For 10 point defects in crystals that contain antimony, the table gives the change in volume per atom and distance to the site's neighbours. These are calculated values, obtained with rev-vdW-DF2 in Quantum ESPRESSO.

```
crystal      crystal structure                      defect  change in volume (%)  mean distance to neighbours (Å)
Ga2SbP                   P-4m2                    12.5% Ge                  0.47                            2.405
ZrWSb2Cl2                P-6m2                      25% Se                  1.56                            2.609
Ge2Sb2Te5                P-3m1   P-doped, cell of 36 atoms                 −2.65                            2.724
Bi2Sb2Te5Se                 Cm   S-doped, cell of 30 atoms                 −1.21                            2.777
Ge2BiSbTe5                P3m1                      20% As                 −5.70                            2.835
GeSnSb4Te8                R-3m                    12.5% As                 −4.54                            2.897
AlGe2SbTe5                P3m1  Bi-doped, cell of 36 atoms                 −0.61                            2.967
GeSb4Te7                 P-3m1  Pb-doped, cell of 36 atoms                  0.09                            3.208
Ge2SbAsTe5                P3m1                        5% I                  0.47                            3.212
GeBi2Sb2Te7               P3m1                      25% Pb                  0.16                            3.233
```

Of all entries, ZrWSb2Cl2 with 25% Se has the largest change in volume per atom (1.56 %) and Ge2BiSbTe5 with 20% As has the smallest change in volume per atom (−5.70 %). There is no clear trend linking the distance to the site's neighbours to the change in volume per atom in this set. A mean change in volume per atom of −1.83 % is found for the 7 crystals that contain germanium, against 0.27 % for the remaining ones.